Calculated values (CHGNet 0.3.0, the chgnet package) of the density and volume per atom for 13 crystals that contain oxygen follow. Unlike the other columns, the mean atomic mass needs no calculation beyond the formula.

<table>
<tr><th>crystal</th><th>density (g/cm³)</th><th>volume per atom (Å³)</th><th>mean atomic mass (u)</th></tr>
<tr><td>HfTiO4 (Pmn2_1)</td><td>4.478</td><td>17.946</td><td>48</td></tr>
<tr><td>TaVO5 (Cmmm)</td><td>4.167</td><td>17.754</td><td>45</td></tr>
<tr><td>Ba2SnO4 (I4/mmm)</td><td>6.347</td><td>17.094</td><td>65</td></tr>
<tr><td>TaSO (Cmmm)</td><td>8.225</td><td>15.411</td><td>76</td></tr>
<tr><td>La2CuO4 (I4/mmm)</td><td>6.601</td><td>14.566</td><td>58</td></tr>
<tr><td>InCuO2 (R-3m)</td><td>6.176</td><td>14.139</td><td>53</td></tr>
<tr><td>Hf2TiTaO8 (P2)</td><td>7.331</td><td>13.473</td><td>59</td></tr>
<tr><td>GdTaO4 (P2/c)</td><td>8.554</td><td>13.012</td><td>67</td></tr>
<tr><td>Y3AlO6 (R3)</td><td>5.014</td><td>12.905</td><td>39</td></tr>
<tr><td>ZnRh2O4 (spinel)</td><td>6.873</td><td>11.568</td><td>48</td></tr>
<tr><td>TiIr2WO8 (Pm)</td><td>9.167</td><td>11.233</td><td>62</td></tr>
<tr><td>TaVO4 (R-3m)</td><td>8.063</td><td>10.156</td><td>49</td></tr>
<tr><td>GeO2 (rutile)</td><td>5.946</td><td>9.740</td><td>35</td></tr>
</table>

On the whole, sorting by density also sorts by mean atomic mass, with some departures. Compare TaVO4 with Ba2SnO4: density 8.063 g/cm³ against 6.347 g/cm³, mean atomic mass 49 u against 65 u. The density of TaVO4 is higher, yet its mean atomic mass is lower. The volume per atom of Ba2SnO4 is 17.094 Å³, that of TaVO4 only 10.156 Å³. This outweighs the heavier atoms of Ba2SnO4, which is therefore the less dense crystal. Of all entries, TiIr2WO8 has the highest density, at 9.167 g/cm³, and TaVO5 the lowest, at 4.167 g/cm³.